**Films with (010) faces: mean nearest-neighbour distance, surface energy, band gap and electron affinity**

Here we collect the mean nearest-neighbour distance, surface energy, band gap and electron affinity of 19 films with (010) faces. The values come from calculations with PBEsol, run in GPAW.

| crystal | crystal structure | film | mean nearest-neighbour distance (Å) | surface energy (J/m²) | band gap (eV) | electron affinity (eV) |
|---|---|---|---|---|---|---|
| CaF2(010) | Pnma | 5.3 Å | 2.197 | 0.610 | 6.93 | 1.55 |
| CaCl2(010) | Pnnm | 9.6 Å | 2.672 | 0.280 | 5.28 | 2.54 |
| HfTiO4(010) | P2_12_12 | 10.1 Å | 1.896 | 1.303 | 2.89 | 3.90 |
| NaNO2(010) | Imm2 | 5.4 Å | 1.520 | 0.315 | 2.59 | 3.71 |
| ZrO2(010) | P2_1/c | 10.4 Å | 2.027 | 2.472 | 2.09 | 1.50 |
| ZnCd3Se2S2(010) | Cm | 6.2 Å | 2.421 | 0.381 | 1.98 | 3.99 |
| CsI3(010) | Pnma | 6.8 Å | 3.141 | 0.061 | 1.94 | 3.81 |
| TiO2(010) | P2_1/c | 7.3 Å | 1.837 | 1.958 | 1.90 | 3.82 |
| Al2In3As2P3(010) | Cm | 4.1 Å | 2.393 | 0.599 | 1.78 | 3.73 |
| Ga4SbAs3(010) | Cm | 4.1 Å | 2.435 | 0.480 | 1.60 | 3.80 |
| Ca2Ge2Te3Se3(010) | Cm | 4.8 Å | 2.629 | 0.246 | 1.25 | 3.73 |
| Cd3Se2S(010) | Imm2 | 12.7 Å | 2.536 | 0.341 | 1.23 | 4.54 |
| SnS(010) | Pnma | 8.0 Å | 2.555 | 0.429 | 1.05 | 4.08 |
| BaGa2As2(010) | P2_1/c | 9.9 Å | 2.574 | 0.826 | 0.69 | 2.73 |
| Al4SbAs2P(010) | Cm | 10.2 Å | 2.425 | 0.737 | 0.60 | 4.64 |
| ZnCu2GeSe2S2(010) | Pmn2_1 | 13.2 Å | 2.280 | 0.226 | 0.60 | 4.30 |
| AlIn4As2P3(010) | Cm | 6.2 Å | 2.487 | 0.729 | 0.50 | 4.73 |
| PtGeO3(010) | Cc | 11.7 Å | 1.891 | 1.367 | 0.38 | 5.46 |
| Au2S3(010) | Fdd2 | 10.6 Å | 2.331 | 0.496 | 0.30 | 4.92 |

The smallest electron affinity belongs to ZrO2(010) (1.50 eV). The largest belongs to PtGeO3(010) (5.46 eV). Crystals with a larger band gap mostly have a smaller electron affinity.

An exception is ZnCd3Se2S2(010). Its band gap of 1.98 eV is larger than the 0.69 eV of BaGa2As2(010). Its electron affinity of 3.99 eV is larger than the 2.73 eV of BaGa2As2(010). A mean electron affinity of 2.61 eV holds for the 3 crystals that contain calcium. The other crystals have a mean electron affinity of 3.98 eV.